**Density and volume per atom for a set of crystals that contain lead**

The table below lists the density and volume per atom of 10 crystals that contain lead, calculated with PBE in VASP. No calculation is needed for the mean atomic mass, which is fixed by the formula of each crystal.

| crystal | structure | mean atomic mass (u) | density (g/cm³) | volume per atom (Å³) |
|---|---|---|---|---|
| Mg14SiPb | Amm2 | 36 | 2.6 | 22.64 |
| Sc2ZnPbO6 | P-6m2 | 46 | 5.8 | 13.02 |
| Ge3PbO8 | Cmmm | 46 | 7.0 | 10.91 |
| SrRu2PbO6 | Imm2 | 59 | 7.8 | 12.56 |
| Li4InAuPb2 | R-3m | 94 | 8.0 | 19.51 |
| TiPbSe3 | Amm2 | 98 | 5.8 | 28.12 |
| Cs4CaSn2PbBr12 | I4/mmm | 99 | 4.0 | 41.03 |
| Cs2ZnPbBr6 | I4/m | 102 | 4.7 | 36.33 |
| Cs8BaPbBr12 | R-3 | 108 | 3.8 | 46.70 |
| PtRhPb4 | Cmme | 188 | 13.2 | 23.71 |

Where a crystal has a higher mean atomic mass than another, its volume per atom is in most cases larger as well. An exception is found for SrRu2PbO6 and Mg14SiPb: SrRu2PbO6 has the higher mean atomic mass of the two (59 u against 36 u), yet its volume per atom is smaller (12.56 Å³ against 22.64 Å³). A further exception is found for PtRhPb4 and Cs4CaSn2PbBr12: PtRhPb4 has the higher mean atomic mass of the two (188 u against 99 u), yet its volume per atom is smaller (23.71 Å³ against 41.03 Å³).